This table covers 10 crystals that contain rhodium. The columns give density of states near the Fermi level and Fermi velocity, calculated with PBE in CP2K. The mean atomic mass follows directly from the formula. It was not calculated.

| crystal | structure | DOS within 0.2 eV of the Fermi level (states/eV per atom) | mean atomic mass (u) | mean Fermi velocity (×10⁵ m/s) |
|---|---|---|---|---|
| Pt2Rh | CdI2 type | 1.9 | 164.36 | 3.558 |
| PtRh | R-3m | 1.8 | 149.00 | 4.121 |
| NbRh | Pmma | 1.1 | 97.91 | 3.908 |
| LiRh3 | Imm2 | 0.9 | 78.92 | 3.979 |
| MnCd2Rh | Heusler | 0.7 | 95.67 | 4.747 |
| RhBi | NiAs type | 0.6 | 155.94 | 6.088 |
| YRh | CsCl type | 0.5 | 95.91 | 4.858 |
| RhO2 | fluorite | 0.5 | 44.97 | 4.597 |
| AlCuRh | Pmmm | 0.4 | 64.48 | 6.966 |
| AlCu2Rh | P4/mmm | 0.3 | 64.25 | 6.285 |

The Fermi velocity is highest for AlCuRh (6.966 ×10⁵ m/s) and lowest for Pt2Rh (3.558 ×10⁵ m/s). Where the Fermi velocity is higher, the density of states near the Fermi level is mostly lower. RhBi does not follow this. Its Fermi velocity is higher than that of RhO2, 6.088 ×10⁵ m/s against 4.597 ×10⁵ m/s. Yet its density of states near the Fermi level is higher: 0.6 states/eV per atom against 0.5 states/eV per atom.